**Mean nearest-neighbour distance and formation energy in a set of crystals that contain nitrogen**

This table holds calculated mean nearest-neighbour distance and formation energy for 8 crystals that contain nitrogen. The method was PBEsol, run in Quantum ESPRESSO.

| crystal | structure | mean nearest-neighbour distance (Å) | formation energy (eV/atom) |
|---|---|---|---|
| Ti4VN5 | Immm | 2.08 | -1.81 |
| HfTi3CN3 | Pm-3m | 2.16 | -1.72 |
| Ti6VC2N5 | R3m | 2.09 | -1.57 |
| TiNb2CN2 | Imm2 | 2.14 | -1.26 |
| VBeN2 | P6_3/mmc | 1.94 | -0.94 |
| SrZn2N2 | P-3m1 | 2.21 | -0.39 |
| GeSn2N4 | P2_1/m | 1.92 | 0.10 |
| Au4NF | I-4m2 | 2.17 | 0.46 |

The formation energy ranges from -1.81 eV/atom for Ti4VN5 to 0.46 eV/atom for Au4NF. Knowing the formation energy of a crystal here does not help to guess its mean nearest-neighbour distance. The mean formation energy is -1.59 eV/atom for the 4 crystals that contain titanium, and -0.19 eV/atom for the rest.